Listed here are 13 crystals that contain oxygen with their formation energy and band gap. All values were calculated with LDA in the unnamed plane-wave code.

| crystal | structure | formation energy (eV/atom) | band gap (eV) |
|---|---|---|---|
| V2O5 | C2/m | -2.42 | 1.41 |
| BaO | CsCl type | -2.61 | 1.71 |
| BaO | zinc blende | -2.74 | 2.18 |
| TiO2 | baddeleyite | -3.41 | 2.20 |
| Li2O2 | P6_3/mmc | -1.69 | 2.32 |
| PbZrO3 | Pm-3m | -2.71 | 2.36 |
| SbO2 | C2/c | -1.66 | 2.43 |
| PbZrO3 | Amm2 | -2.76 | 2.58 |
| SrO | CsCl type | -2.73 | 2.65 |
| SrO2 | Pnma | -2.20 | 2.78 |
| ZrO2 | cotunnite | -3.78 | 2.80 |
| HfO2 | cotunnite | -3.80 | 3.24 |
| Na2MoO4 | spinel | -2.29 | 4.50 |

The formation energy and the band gap show no clear relation in this table. For formation energy, the extremes are SbO2 with -1.66 eV/atom and HfO2 with -3.80 eV/atom.